## Calculated density and mean nearest-neighbour distance of crystals that contain lead

We report the density and mean nearest-neighbour distance of 14 crystals that contain lead, calculated at the OFR2 level with VASP 6.6.1.

| crystal | structure | density (g/cm³) | mean nearest-neighbour distance (Å) |
|---|---|---|---|
| MnCo2Pb | Heusler | 11.59 | 2.60 |
| PbTe | NiAs type | 8.15 | 3.25 |
| ZrPb2 | P2_1/m | 11.30 | 3.06 |
| SrYPb6 | Fm-3m | 10.20 | 3.44 |
| HgPb2SeS2 | P-3m1 | 8.45 | 2.88 |
| BaPbO3 | R3m | 8.27 | 2.32 |
| Hf2PbC | P6_3/mmc | 13.59 | 2.48 |
| ZrHfPb4 | P-1 | 12.38 | 3.06 |
| HfPb2 | Cmcm | 13.46 | 3.07 |
| SrPb3 | Cu3Au type | 9.72 | 3.50 |
| YPb3 | Cu3Au type | 10.62 | 3.40 |
| Pb2SeS | P4/mmm | 8.01 | 3.01 |
| MgPb2SeS2 | P-3m1 | 6.78 | 2.83 |
| CdPb2SeS2 | P-3m1 | 7.55 | 2.87 |

For the crystals listed, knowledge of the mean nearest-neighbour distance gives little indication of the density. Across the table, the mean nearest-neighbour distance spans from 2.32 Å in BaPbO3 up to 3.50 Å in SrPb3.